# Data on density of states near the Fermi level, lattice parameter c and volume per atom for crystals of space group P4/mmm that contain selenium

For 9 crystals of space group P4/mmm that contain selenium, the density of states near the Fermi level, lattice parameter c and volume per atom were calculated with PBE using the unnamed plane-wave code and are given below. Unlike the other columns, the mean atomic mass comes directly from the formula, not from the calculations.

| crystal | DOS within 0.2 eV of the Fermi level (states/eV per atom) | c (Å) | mean atomic mass (u) | volume per atom (Å³) |
|---|---|---|---|---|
| NaSc2AgTe2Se2 | 0.26 | 5.9030 | 79.2 | 24.3 |
| GaHgTeSe | 0.42 | 5.8617 | 119.2 | 25.4 |
| GaInSe2 | 0.42 | 5.7837 | 85.6 | 23.8 |
| GaAgTeSe | 0.44 | 5.7111 | 96.0 | 23.3 |
| In2TeSe | 0.45 | 6.1564 | 109.1 | 28.6 |
| GaCuTeSe | 0.45 | 5.5872 | 85.0 | 21.0 |
| LiInSe2 | 0.50 | 5.4779 | 69.9 | 22.1 |
| NaGaTeSe | 0.72 | 5.7400 | 74.8 | 24.9 |
| WMoSe6 | 0.78 | 4.9424 | 94.2 | 30.2 |

At the extremes of density of states near the Fermi level lie WMoSe6, with 0.78 states/eV per atom, and NaSc2AgTe2Se2, with 0.26 states/eV per atom. In most cases, the lattice parameter c is smaller where the density of states near the Fermi level is higher. The trend does not hold for In2TeSe and GaInSe2. Although the density of states near the Fermi level of In2TeSe is higher (0.45 states/eV per atom versus 0.42 states/eV per atom), its lattice parameter c, 6.1564 Å, is larger than that of GaInSe2, 5.7837 Å. A further exception is NaGaTeSe: its density of states near the Fermi level is higher than that of GaCuTeSe (0.72 states/eV per atom against 0.45 states/eV per atom), yet its lattice parameter c is larger (5.7400 Å against 5.5872 Å).